The table collects PBE results from Quantum ESPRESSO for the densities of states near the Fermi level of 6 crystals of space group P-6m2. A relaxation with LDA provides the crystal structures used here. The mean atomic mass is fixed by the formula and needs no calculation.

| crystal | mean atomic mass (u) | DOS within 0.2 eV of the Fermi level (states/eV per atom) |
|---|---|---|
| VCo2MoSb4 | 93.97 | 0.68 |
| Pt9Re | 194.19 | 1.46 |
| TaNbC2 | 74.47 | 0.44 |
| Al6CuIr | 52.21 | 0.33 |
| VCo2MoP4 | 48.58 | 0.43 |
| VCo2MoAs4 | 70.56 | 0.51 |

In most cases, the crystal with the higher density of states near the Fermi level also has the higher mean atomic mass. VCo2MoP4 departs from this trend: its density of states near the Fermi level is higher than that of Al6CuIr (0.43 states/eV per atom against 0.33 states/eV per atom), yet its mean atomic mass is lower (48.58 u against 52.21 u). Along VCo2MoP4 0.43 states/eV per atom, VCo2MoAs4 0.51 states/eV per atom, VCo2MoSb4 0.68 states/eV per atom, one element descends its group and the density of states near the Fermi level rises with each step.